The table below lists the minimum direct gap and formation energy of 19 crystals of space group R-3m, as I calculated them with PBEsol in ABINIT 10.8.3. The column with the mean atomic mass is taken from the formula, not from the calculations.

| crystal | mean atomic mass (u) | minimum direct gap (eV) | formation energy (eV/atom) |
|---|---|---|---|
| ScZn2Al3O8 | 27.5 | 3.7 | -2.7519 |
| Sc3Zn2GaO8 | 33.1 | 3.0 | -2.6856 |
| Zn2Al3InO8 | 32.5 | 3.0 | -2.3766 |
| MgZnO2 | 30.4 | 3.0 | -2.0708 |
| LiAgCl2 | 46.4 | 2.9 | -1.1392 |
| KYS2 | 48.0 | 2.9 | -1.9454 |
| CuScO2 | 35.1 | 2.2 | -2.4167 |
| HfGeO4 | 52.5 | 2.1 | -2.2874 |
| YGaN2 | 46.7 | 1.9 | -0.9380 |
| Al4C3 | 20.6 | 1.9 | -0.0922 |
| Na2Li2SO | 18.0 | 1.8 | -1.1323 |
| KAsS2 | 44.5 | 1.7 | -0.5965 |
| CaPbTe2 | 125.6 | 1.4 | -0.9896 |
| Na2Li2SeO | 25.8 | 1.3 | -1.0596 |
| K4HgP2 | 59.8 | 1.1 | -0.3738 |
| NaSbTe2 | 100.0 | 1.1 | -0.4366 |
| MgPbSe2 | 97.4 | 0.8 | -0.8634 |
| LiSbTe2 | 96.0 | 0.7 | -0.4425 |
| LiAgH2 | 29.2 | 0.2 | -0.0723 |

The minimum direct gap and the formation energy tend to move in opposite directions, with some exceptions. I note Al4C3 and MgPbSe2 as one departure from the rule. The minimum direct gap of Al4C3 (1.9 eV) is larger than that of MgPbSe2 (0.8 eV), and still its formation energy, -0.0922 eV/atom, is higher than -0.8634 eV/atom. Averaged over the 4 crystals that contain zinc, the minimum direct gap is 3.2 eV. For the rest it is 1.6 eV. The minimum direct gap of ScZn2Al3O8, 3.7 eV, is the largest in the table, and that of LiAgH2, 0.2 eV, is the smallest.